Listed below are 7 crystals of space group C2/m with their density and volume per atom, calculated in UPET at the PET-OMat-S level. The mean atomic mass requires no calculation. It is fixed by the formula.

| crystal | density (g/cm³) | mean atomic mass (u) | volume per atom (Å³) |
|---|---|---|---|
| W5Mo | 17.4 | 169.19 | 16.1 |
| TiTa4VC4 | 11.8 | 87.07 | 12.3 |
| NiRu | 10.7 | 79.88 | 12.4 |
| SiGe2Sn | 4.7 | 73.01 | 25.7 |
| TaAlO4 | 6.2 | 45.32 | 12.1 |
| TiAl6Ni | 3.7 | 33.56 | 15.0 |
| MgV2O6 | 3.0 | 24.69 | 13.9 |

In the table, the volume per atom of SiGe2Sn (25.7 Å³) is the largest, and that of TaAlO4 (12.1 Å³) the smallest. In this set, the density does not follow the volume per atom in any clear way. For each crystal, density = mean atomic mass / volume per atom. Mass in u over volume in Å³, multiplied by 1.6605, yields g/cm³.